Calculated band gaps of crystals of two elements

We calculated the band gaps of 17 crystals of two elements with PBE+D3(BJ), using SIESTA, and collected the results in the table. The crystal structures were relaxed beforehand with another method, PBEsol. Unlike the other columns, the mean atomic mass comes from the chemical formula, not from the calculations.

| crystal | mean atomic mass (u) | band gap (eV) |
|---|---|---|
| CdS (zinc blende) | 72.23 | 1.3 |
| La2O3 (P-3m1) | 65.16 | 3.9 |
| In2O3 (R-3c) | 55.53 | 1.1 |
| In2O3 (C2/m) | 55.53 | 0.8 |
| SnO2 (P3_121) | 50.24 | 1.8 |
| GaN (R-3m) | 41.87 | 0.8 |
| Ge3N4 (Fd-3m) | 39.13 | 2.2 |
| GeO2 (rutile) | 34.88 | 1.4 |
| GeO2 (P4_12_12) | 34.88 | 3.4 |
| AlP (wurtzite) | 28.98 | 1.9 |
| Al4O5 (Cmcm) | 20.88 | 1.2 |
| AlN (wurtzite) | 20.49 | 4.3 |
| Si3N4 (Fd-3m) | 20.04 | 3.4 |
| Si3N4 (I-43d) | 20.04 | 4.0 |
| Si3N4 (P6_3/m) | 20.04 | 4.1 |
| SiO2 (P4_32_12) | 20.03 | 6.1 |
| SiO2 (I4_1/amd) | 20.03 | 6.0 |

Where the band gap is larger, the mean atomic mass is usually lower. Al4O5 and La2O3 break the rule: La2O3 has a larger band gap (3.9 eV against 1.2 eV) and still a higher mean atomic mass (65.16 u against 20.88 u). Take the 5 crystals that contain silicon. Their mean band gap is 4.7 eV, against 2.0 eV for the others.